**Data on density and lattice parameter a for crystals with the Heusler structure that contain iron**

Using UPET with PET-OMat-S, we calculated the density and lattice parameter a of 7 crystals with the Heusler structure that contain iron, and the results are collected in the table.

```
crystal	density (g/cm³)	a (Å)
VFeRu2	9.5	5.991
VFe2Si	7.1	5.627
FePd2Pt	12.8	6.216
MnFe2Si	7.4	5.579
GaFe2Co	8.4	5.758
ScTaFe2	9.7	6.134
TiAlFe2	6.3	5.823
```

Values of density range from 6.3 g/cm³ for TiAlFe2 up to 12.8 g/cm³ for FePd2Pt. Across the table, lattice parameter a mostly increases along with density, so a higher density tends to mean a larger lattice parameter a. MnFe2Si and TiAlFe2 run against this tendency: MnFe2Si has the higher density of the two (7.4 g/cm³ against 6.3 g/cm³), yet its lattice parameter a is smaller (5.579 Å against 5.823 Å).